Using CHGNet 0.3.0 in the chgnet package, I worked out the mean nearest-neighbour distance and density for 6 crystals of space group Fmm2, and these calculated values make up the table below. The column for mean atomic mass follows from the formula alone and did not need any calculation.

| crystal | mean nearest-neighbour distance (Å) | mean atomic mass (u) | density (g/cm³) |
|---|---|---|---|
| ZrSi3O8 | 1.65 | 25.29 | 2.008 |
| Y3GeN3O2 | 2.04 | 45.93 | 5.798 |
| Li5CdAg6Sn4 | 2.91 | 79.32 | 7.003 |
| Cs4Ge3S3 | 2.86 | 84.57 | 3.834 |
| Al3Ni2Pt | 2.44 | 65.57 | 7.950 |
| Fe3CoB2 | 2.14 | 41.35 | 7.690 |

On the whole, crystals with a larger mean nearest-neighbour distance also have a higher mean atomic mass, although the pattern is not perfect. One exception concerns Li5CdAg6Sn4 and Cs4Ge3S3. The mean nearest-neighbour distance is larger for Li5CdAg6Sn4 (2.91 Å) than for Cs4Ge3S3 (2.86 Å), while the mean atomic mass of Li5CdAg6Sn4, at 79.32 u, is lower than that of Cs4Ge3S3, at 84.57 u. The mean nearest-neighbour distance ranges from 1.65 Å for ZrSi3O8 up to 2.91 Å for Li5CdAg6Sn4.